The table below lists the density, band gap and lattice parameter a of 20 crystals of space group Fm-3m that contain oxygen, as calculated with r2SCAN in the unnamed plane-wave code. The mean atomic mass in the table is not a result of the calculations. It follows directly from the chemical formula.

| crystal | density (g/cm³) | band gap (eV) | a (Å) | mean atomic mass (u) |
|---|---|---|---|---|
| SrMgTi2O6 | 4.39 | 2.4 | 7.718 | 30.37 |
| Ca2AlRuO6 | 4.65 | 0.5 | 7.574 | 30.42 |
| Ca2TiSnO6 | 4.67 | 3.7 | 7.871 | 34.27 |
| SrCaZr2O6 | 4.79 | 3.9 | 8.260 | 40.61 |
| KBaTi2O6 | 4.91 | 0.0 | 7.927 | 36.82 |
| SrCaNb2O6 | 5.24 | 0.0 | 8.035 | 40.95 |
| Sr2TiSnO6 | 5.75 | 3.6 | 7.968 | 43.78 |
| SrCaSn2O6 | 5.81 | 2.4 | 8.077 | 46.11 |
| YNbCd2O6 | 5.95 | 0.0 | 8.250 | 50.26 |
| BaSrNb2O6 | 6.24 | 0.0 | 8.139 | 50.68 |
| MnZn6O8 | 6.26 | 2.1 | 8.481 | 38.35 |
| NaLaSn2O6 | 6.30 | 2.5 | 8.054 | 49.53 |
| Ba2ScSbO6 | 6.42 | 4.2 | 8.221 | 53.74 |
| Zr3PbO4F6 | 6.67 | 3.3 | 10.946 | 47.06 |
| SrCaHf2O6 | 6.99 | 4.3 | 8.201 | 58.07 |
| ZrHfCd2O6 | 7.19 | 0.0 | 8.171 | 59.05 |
| La2AlRuO6 | 7.21 | 0.0 | 7.734 | 50.19 |
| Ba2ZrPbO6 | 7.28 | 2.8 | 8.483 | 66.91 |
| RbKW2O6 | 7.95 | 0.0 | 7.892 | 58.82 |
| LiInW2O6 | 8.06 | 0.0 | 7.843 | 58.54 |

The density is highest for LiInW2O6, which reaches 8.06 g/cm³, and lowest for SrMgTi2O6, which has 4.39 g/cm³. A higher density is generally accompanied by a higher mean atomic mass in this table. The tendency does not hold in every case. Compare Zr3PbO4F6 and BaSrNb2O6: the former has the higher density (6.67 g/cm³ against 6.24 g/cm³), but its mean atomic mass is lower (47.06 u against 50.68 u). BaSrNb2O6 is the less dense of the two, although its atoms are heavier. The reason is that they take up more room: the volume per atom is 13.481 Å³ for BaSrNb2O6 against 11.711 Å³ for Zr3PbO4F6. Since density is the mean atomic mass divided by the volume per atom, this accounts fully for the difference. The tendency also fails for MnZn6O8 compared with Sr2TiSnO6. The density of MnZn6O8 is higher, 6.26 g/cm³ as opposed to 5.75 g/cm³, yet MnZn6O8 has the lower mean atomic mass, 38.35 u as against 43.78 u. Density is the mean atomic mass divided by the volume per atom. For Sr2TiSnO6 the mean atomic mass is larger than for MnZn6O8, but the volume per atom is also larger, 12.648 Å³ against 10.166 Å³, and by enough to make Sr2TiSnO6 the less dense crystal. For the 4 crystals that contain titanium, the mean density amounts to 4.93 g/cm³, compared with 6.44 g/cm³ for the remainder of the table.